Below are the linear thermal expansion coefficient at 300 K and lattice parameter b of 11 crystals of space group Pmma. All values were calculated with PBEsol in VASP.

| crystal | linear thermal expansion at 300 K (×10⁻⁶/K) | b (Å) |
|---|---|---|
| MgCd | 24.87 | 3.205 |
| CdAu | 21.24 | 3.064 |
| VPt | 7.97 | 2.668 |
| NbPt | 7.55 | 2.768 |
| TaPt | 7.39 | 2.776 |
| PtMo | 6.53 | 2.718 |
| PtRe | 6.44 | 2.725 |
| PtW | 6.12 | 2.734 |
| IrMo | 5.85 | 2.747 |
| IrW | 5.48 | 2.759 |
| SiGe | 4.01 | 3.924 |

The smallest linear thermal expansion coefficient at 300 K in the table belonged to SiGe (4.01 ×10⁻⁶/K), the largest to MgCd (24.87 ×10⁻⁶/K). The values showed no evident connection between linear thermal expansion coefficient at 300 K and lattice parameter b. For VPt 7.97 ×10⁻⁶/K, NbPt 7.55 ×10⁻⁶/K, TaPt 7.39 ×10⁻⁶/K, the linear thermal expansion coefficient at 300 K went down with each step down the group.